# Table of refractive index, lattice parameter c and static permittivity for crystals of space group Cmmm that contain oxygen

The table below lists the refractive index, lattice parameter c and static permittivity of 11 crystals of space group Cmmm that contain oxygen. All values were calculated with LDA in VASP 6.6.1.

| crystal | long-wavelength refractive index | c (Å) | static relative permittivity |
|---|---|---|---|
| Ta2O5 | 2.3 | 3.8483 | 105 |
| ZrHfO4 | 2.2 | 3.2035 | 28 |
| ZrSnO4 | 2.2 | 3.1976 | 18 |
| HfSnO4 | 2.1 | 3.1755 | 16 |
| HfGeO4 | 2.2 | 3.0227 | 19 |
| Mg6ZnCdO8 | 1.9 | 2.9982 | 13 |
| NbAlO4 | 2.3 | 2.9608 | 143 |
| ZrSiO4 | 2.1 | 2.9421 | 26 |
| SnSiO4 | 2.0 | 2.9407 | 12 |
| HfSiO4 | 2.1 | 2.9270 | 21 |
| SiGeO4 | 2.0 | 2.7727 | 11 |

NbAlO4 came out with the highest static permittivity, 143, and SiGeO4 with the lowest static permittivity, 11. Crystals with a higher refractive index tended to have a higher static permittivity as well. An exception to this was ZrSnO4: its refractive index (2.2) was higher than that of ZrSiO4 (2.1), but its static permittivity (18) was lower than that of ZrSiO4 (26). In the series HfSiO4 21, HfGeO4 19, HfSnO4 16, only one element changed, moving down a group of the periodic table, and the static permittivity decreased at every step.